Here we collect 8 crystals of space group R3m and their Young's modulus, mean nearest-neighbour distance and band gap. Every value was calculated with LDA, using VASP.

```
crystal     Young's modulus (GPa)  mean nearest-neighbour distance (Å)  band gap (eV)
ZnSiN2                      254.2                                 1.77            0.9
Al2PN                       144.2                                 2.02            0.0
AlGa4P5                     134.8                                 2.34            1.4
Al5SbAs3P                    98.7                                 2.44            0.3
Cd2Sn2Se3S                   72.0                                 2.81            0.0
MgHgS2                       46.3                                 2.45            0.7
MgZnTe2                      45.6                                 2.64            1.3
CdHgSeS                      43.5                                 2.55            0.0
```

There is a rough trend that the Young's modulus is lower where the mean nearest-neighbour distance is larger. The trend breaks for Cd2Sn2Se3S and CdHgSeS. Cd2Sn2Se3S has a mean nearest-neighbour distance of 2.81 Å and CdHgSeS one of 2.55 Å, yet the Young's modulus is 72.0 GPa for Cd2Sn2Se3S and 43.5 GPa for CdHgSeS, so higher for Cd2Sn2Se3S. In terms of Young's modulus, CdHgSeS sits at the low end with 43.5 GPa and ZnSiN2 at the high end with 254.2 GPa.

The band gaps from LDA typically fall short of the measured ones.